For this report I calculated the lattice parameter a, density of states near the Fermi level and formation energy of 8 crystals of space group P4/nmm that contain copper, using LDA in CP2K, and the results are gathered in the table below. Unlike the other columns, the mean atomic mass comes straight from the formula rather than from the calculations.

```
crystal    a (Å)  DOS within 0.2 eV of the Fermi level (states/eV per atom)  formation energy (eV/atom)  mean atomic mass (u)
ZrCuSiAs  3.6101                                                        0.2                       −0.70                    64
ScCuAs2   3.7315                                                        0.3                       −0.80                    65
TiCu      3.0547                                                        0.6                       −0.17                    56
ZrCu      3.2381                                                        0.6                       −0.15                    77
LaCuAs2   3.9558                                                        0.3                       −0.90                    88
CuSe      3.6820                                                        0.6                       −0.08                    71
YCuAs2    3.8341                                                        0.2                       −0.91                    76
CuSnO2    3.7627                                                        0.4                       −0.97                    54
```

Broadly speaking, the formation energy falls as the lattice parameter a rises, though there are some exceptions. LaCuAs2 and CuSnO2 are a case where the tendency fails, since LaCuAs2 has the larger lattice parameter a (3.9558 Å compared with 3.7627 Å) but a formation energy that is higher (−0.90 eV/atom compared with −0.97 eV/atom). The 4 crystals that contain arsenic have a mean formation energy of −0.83 eV/atom, whereas the others have a mean of −0.34 eV/atom.